## A look at distance to the site's neighbours and change in volume per atom in point defects in crystals that contain caesium

Here 10 point defects in crystals that contain caesium are set side by side by their distance to the site's neighbours and change in volume per atom. Every value was computed with PBEsol using GPAW 26.7.0.

| crystal | crystal structure | defect | mean distance to neighbours (Å) | change in volume (%) |
|---|---|---|---|---|
| CsICl2 | R-3m | S-doped, cell of 32 atoms | 2.2898 | −1.44 |
| Cs2NaAlCl6 | Fm-3m | Li-doped, cell of 40 atoms | 2.6956 | −1.60 |
| CsRbSnI6 | F-43m | Nb-doped, cell of 36 atoms | 2.7703 | −0.86 |
| Cs3Sb2Cl9 | P321 | As-doped, cell of 28 atoms | 2.5054 | −2.28 |
| CsSi | I4_1/acd | K-doped, cell of 32 atoms | 3.7548 | −0.96 |
| CsRbPtI6 | F-43m | Ba-doped, cell of 36 atoms | 3.8173 | −2.41 |
| CsKHCl | P4mm | Se-doped, cell of 32 atoms | 3.2309 | 0.07 |
| CsLaSi4 | C222_1 | 25% K | 3.6741 | −1.50 |
| Cs2CrS2 | Ibam | 25% Br | 3.1357 | 8.42 |
| Cs2SiAs2 | Ibam | 25% Sn | 2.6340 | 6.12 |

- Of all the crystals listed, Ba-doped CsRbPtI6 has the largest distance to the site's neighbours, namely 3.8173 Å, and S-doped CsICl2 the smallest, namely 2.2898 Å.
- No consistent relation between the distance to the site's neighbours and the change in volume per atom emerges from these values.
- A mean distance to the site's neighbours of 2.6804 Å for the 4 crystals that contain chlorine stands against 3.2977 Å for all the others.